### Films that contain silver: ionisation energy, band gap and surface energy

For 6 films that contain silver the calculated ionisation energy, band gap and surface energy are given below. The calculations used LDA and were run in CP2K.

```
crystal         crystal structure    film  ionisation energy (eV)  band gap (eV)  surface energy (J/m²)
Ag2O(111)                   Pn-3m   5.4 Å                    5.70           0.66                    0.8
YAgSe2(11-20)                P3m1   6.2 Å                    5.13           1.15                    0.7
AgBr(11-20)              wurtzite  13.1 Å                    6.33           1.36                    0.1
InAgSe2(11-20)               P3m1   4.3 Å                    5.76           1.67                    0.3
GaAgSe2(110)                I-42d   4.2 Å                    6.06           2.15                    0.4
AlAgSe2(110)                I-42d   4.2 Å                    6.20           2.55                    0.4
```

On the whole, the surface energy falls as the ionisation energy rises: where the ionisation energy is higher, the surface energy is mostly lower. For AlAgSe2(110) and InAgSe2(11-20) the order is different: AlAgSe2(110) has the higher ionisation energy (6.20 eV versus 5.76 eV), while its surface energy (0.4 J/m²) is higher than that of InAgSe2(11-20) (0.3 J/m²). Of all entries, AgBr(11-20) shows the highest ionisation energy (6.33 eV) and YAgSe2(11-20) the lowest (5.13 eV).